Crystals that contain sodium, with calculated formation energy and volume per atom

This table lists the formation energy and volume per atom of 7 crystals that contain sodium. All values were calculated with PBE+U in VASP.

| crystal | structure | formation energy (eV/atom) | volume per atom (Å³) |
|---|---|---|---|
| NaV4Fe3O12 | R-3 | -2.13 | 10.40 |
| NaFePdF6 | P4_2nm | -2.35 | 13.67 |
| Na3NiAg2O4 | Pmn2_1 | -0.98 | 14.15 |
| Na5NiO4 | Pmn2_1 | -1.43 | 14.18 |
| NaHf2FeF11 | C2/m | -3.76 | 14.74 |
| Na5FeF8 | R-3m | -2.90 | 14.88 |
| CsNa2FeO3 | Pmmn | -1.53 | 18.42 |

We see no clear connection between the volume per atom and the formation energy of these crystals. Of the crystals listed, CsNa2FeO3 has the largest volume per atom (18.42 Å³) and NaV4Fe3O12 the smallest (10.40 Å³).

Calculations of this kind do not tell us whether all of these crystals can actually be made. Some of them exist only on paper.